# Calculated change in volume per atom and distance to the site's neighbours for point defects in crystals that contain nitrogen

The table contains 14 point defects in crystals that contain nitrogen together with their change in volume per atom and distance to the site's neighbours, which were calculated with r2SCAN in VASP.

```
crystal    crystal structure                      defect  change in volume (%)  mean distance to neighbours (Å)
Nb2CN                   R-3m                      25% Ti                  -2.8                             2.18
LaTaN2O                 Fmmm                     6.25% C                   0.5                             2.11
Zr6CN5                  Cmmm                       10% O                   0.1                             2.37
TiNbMo2N4               P2/m                       25% W                   0.1                             2.18
Si3Sn3N8                  Pm  Bi-doped, cell of 28 atoms                   5.4                             2.19
Si3N4                  I-43d                     12.5% O                   1.6                             1.81
Mg2InSbN4             Pmn2_1  Bi-doped, cell of 32 atoms                   1.2                             2.12
Hf3N4                  I-43d                    16.7% Mn                   2.3                             2.31
Al3InN4                   Pm                     12.5% C                   1.5                             2.01
TiN                rock salt  Ba-doped, cell of 54 atoms                   4.0                             2.41
AlIn5N6                   R3                     8.33% O                   0.9                             2.17
Sn3N4                   P31c   O-doped, cell of 28 atoms                   1.5                             2.09
HfN                rock salt   F-doped, cell of 32 atoms                   1.3                             2.46
AlGa7N8                 P3m1                     12.5% C                   1.3                             2.01
```

The distance to the site's neighbours and the change in volume per atom did not appear to be related in any clear way. F-doped HfN came out with the largest distance to the site's neighbours, 2.46 Å, and Si3N4 with 12.5% O with the smallest distance to the site's neighbours, 1.81 Å. For TiNbMo2N4 with 25% W and Bi-doped Si3Sn3N8, the distance to the site's neighbours was nearly equal, 2.18 Å against 2.19 Å, yet the change in volume per atom differed clearly, 0.1 % against 5.4 %.